Listed here are 18 films that contain oxygen together with their surface energy and mean nearest-neighbour distance, each calculated with MACE-MPA-0 in MACE 0.3.16.

| crystal | crystal structure | film | surface energy (J/m²) | mean nearest-neighbour distance (Å) |
|---|---|---|---|---|
| SiGeO4(100) | Cmmm | 9.1 Å | 1.197 | 1.79 |
| TiSiO4(100) | Cmmm | 9.4 Å | 0.714 | 1.79 |
| Al2O3(0001) | R-3c | 13.0 Å | 1.543 | 1.82 |
| TiO2(010) | Pnma | 5.7 Å | 0.240 | 1.83 |
| Ga2O3(0001) | R-3c | 4.5 Å | 1.106 | 1.84 |
| ZnCuO2(11-20) | P3m1 | 4.8 Å | 0.723 | 1.90 |
| OsO2(001) | rutile | 6.4 Å | 1.888 | 1.91 |
| LuGaO3(001) | C2/m | 11.9 Å | 1.498 | 1.91 |
| AlIn2Cu3O6(010) | C2/m | 14.4 Å | 0.983 | 1.91 |
| SrGeTeO6(11-20) | P312 | 7.6 Å | 1.088 | 1.94 |
| MgZnO2(10-10) | R-3m | 5.2 Å | 1.440 | 1.95 |
| TiAlBi2O6(11-20) | R-3 | 11.1 Å | 0.366 | 1.96 |
| Mg2ZnCdO4(010) | Amm2 | 4.0 Å | 2.718 | 1.96 |
| Sr2HfTiO6(100) | I4/m | 5.6 Å | 0.872 | 2.02 |
| SnO2(001) | Pa-3 | 7.7 Å | 1.393 | 2.03 |
| Zr4HfO10(100) | I4/m | 8.0 Å | 1.974 | 2.04 |
| ZrHfO4(010) | Pc | 10.1 Å | 1.498 | 2.07 |
| Ba2CuO3(001) | Immm | 13.0 Å | 0.420 | 2.21 |

The table does not suggest any clear connection between the surface energy and the mean nearest-neighbour distance.